For 11 crystals of space group Cc that contain phosphorus, the formation energy, lattice parameter c and mean nearest-neighbour distance listed in the table are results of calculations carried out with UPET 0.3.1 at the PET-OMAD-S level.

| crystal | formation energy (eV/atom) | c (Å) | mean nearest-neighbour distance (Å) |
|---|---|---|---|
| Zn2P3C2N | 0.4277 | 7.9121 | 1.6388 |
| Ga2BP3 | -0.3203 | 6.1856 | 2.0992 |
| AgHgPS3 | -0.1695 | 7.6022 | 2.2477 |
| AlGa2P3 | -0.4552 | 6.6742 | 2.3577 |
| Al2GaP3 | -0.5104 | 6.6861 | 2.3612 |
| Ga2InP3 | -0.3258 | 6.8190 | 2.3826 |
| ZnSnAsP | -0.1644 | 7.0311 | 2.4211 |
| GaIn2AsP2 | -0.2514 | 6.7110 | 2.4364 |
| TaNb2P3 | -1.0785 | 6.1076 | 2.5139 |
| In4AsP3 | -0.1962 | 8.0492 | 2.5546 |
| In2CdSnAs3P | -0.1312 | 8.5125 | 2.5754 |

The data suggest that the formation energy is generally higher in crystals whose lattice parameter c is larger. One pair that goes against it is Al2GaP3 and Ga2BP3. Although Al2GaP3 has the larger lattice parameter c, 6.6861 Å compared with 6.1856 Å, its formation energy of -0.5104 eV/atom is lower than the -0.3203 eV/atom of Ga2BP3.